# Calculated density and volume per atom of crystals of two elements

The density and volume per atom of 13 crystals of two elements were calculated with PBE+D4. The program was the unnamed code. The results are in the table. The mean atomic mass does not come from the calculations. It is found from the formula alone.

| crystal | structure | mean atomic mass (u) | density (g/cm³) | volume per atom (Å³) |
|---|---|---|---|---|
| PbSe | Cmcm | 143.1 | 8.5 | 28.06 |
| YSb | rock salt | 105.3 | 6.1 | 28.86 |
| TiTe2 | CdI2 type | 101.0 | 6.5 | 25.75 |
| BeTe | zinc blende | 68.3 | 5.2 | 21.86 |
| MnSe | rock salt | 67.0 | 6.0 | 18.63 |
| NiGe | Pnma | 65.7 | 8.2 | 13.36 |
| CdF2 | fluorite | 50.1 | 6.2 | 13.45 |
| NiO | rock salt | 37.3 | 6.8 | 9.14 |
| MnO | rock salt | 35.5 | 5.5 | 10.62 |
| TiSi2 | Fddd | 34.7 | 4.2 | 13.74 |
| Li2Se | antifluorite | 31.0 | 2.9 | 17.43 |
| MgO | rock salt | 20.2 | 3.5 | 9.44 |
| SiO2 | I4/mmm | 20.0 | 1.9 | 17.79 |

Of all the crystals, YSb has the largest volume per atom. It is 28.86 Å³. At the other end stands NiO, with 9.14 Å³. As a rule, the volume per atom is larger in the crystals whose mean atomic mass is higher. The rule is not strict. The trend fails for NiO and SiO2. Their mean atomic mass values are 37.3 u and 20.0 u. Their volume per atom values are 9.14 Å³ and 17.79 Å³. The volume per atom of NiO is smaller, although its mean atomic mass is higher. NiGe and Li2Se give a second exception. NiGe has the higher mean atomic mass, 65.7 u against 31.0 u. Yet its volume per atom is smaller, at 13.36 Å³ against 17.43 Å³ for Li2Se. Now group the crystals. Those that contain oxygen number 4. Their volume per atom averages 11.75 Å³, against 20.13 Å³ for the others.